Calculations with PET-OMAD-S in UPET give the minimum optical phonon frequency and elastic constant C44 of the 18 crystals that contain lithium shown in the table.

| crystal | structure | min. optical phonon at Γ (cm⁻¹) | C44 (GPa) |
|---|---|---|---|
| NaLiSiH6 | F-43m | -146 | 22 |
| LiAl2Cd2 | P4/nmm | 36 | 17 |
| LiAl2Ag2 | P4/nmm | 39 | 13 |
| CsLiTe | P4/nmm | 46 | 4 |
| NaLi2Ga2 | I4/mmm | 49 | 14 |
| Li2Mg3As2Se | P4/mmm | 51 | 21 |
| CsLiSe | P4/nmm | 60 | 14 |
| Li4HgRh2Si | R3m | 64 | 19 |
| RbLiS | P4/nmm | 75 | 14 |
| LiIn2CuS4 | I-4 | 75 | 29 |
| LiPt3 | Cu3Au type | 124 | 131 |
| LiYSe2 | R-3m | 128 | 21 |
| LiAlCu2 | Heusler | 129 | 82 |
| LiIO3 | P6_3 | 136 | 33 |
| LiZn | Fd-3m | 148 | 48 |
| Li3Pb | Fm-3m | 188 | 29 |
| LiGaO2 | R-3m | 205 | 45 |
| Li3Al2 | R-3m | 212 | 27 |

LiPt3 has the highest elastic constant C44 in the table, at 131 GPa, and CsLiTe the lowest, at 4 GPa. Minimum optical phonon frequency and elastic constant C44 tend to rise together, a higher minimum optical phonon frequency mostly going with a higher elastic constant C44. Li3Al2 departs from this: its minimum optical phonon frequency is higher than that of LiPt3 (212 cm⁻¹ against 124 cm⁻¹), yet its elastic constant C44 is lower (27 GPa against 131 GPa).

Imaginary phonon frequencies are listed in the table as negative values. Their presence shows that the structure is unstable in the given form.